## Survey of mean nearest-neighbour distance and band gap across crystals of space group R3 that contain selenium

We consider 9 crystals of space group R3 that contain selenium. Their mean nearest-neighbour distance and band gap were computed in the unnamed plane-wave code at the r2SCAN level and are listed below.

```
crystal	mean nearest-neighbour distance (Å)	band gap (eV)
Pd4Te5Se3	2.664	0.0
PdPt3Te5Se3	2.652	0.0
Hg6Se5S	2.625	0.0
AlGaIn2Se6	2.582	0.2
Mg2HfGeSe6	2.610	0.2
LiTa2AgSe6	2.481	0.8
Cd6Se5S	2.610	1.2
Zn6Se5S	2.404	2.0
Mg6Se5S	2.525	3.4
```

Of all entries, Pd4Te5Se3 has the largest mean nearest-neighbour distance (2.664 Å). At the other end stands Zn6Se5S, with 2.404 Å. Crystals with a larger band gap tend to have a smaller mean nearest-neighbour distance. The rule is not strict. Cd6Se5S is an exception. Its band gap is larger than that of AlGaIn2Se6 (1.2 eV against 0.2 eV). Yet its mean nearest-neighbour distance, 2.610 Å, is larger than that of AlGaIn2Se6, 2.582 Å. A single element changes in the series Zn6Se5S 2.404 Å, Cd6Se5S 2.610 Å, Hg6Se5S 2.625 Å, each time to the one below it. The mean nearest-neighbour distance goes up each time.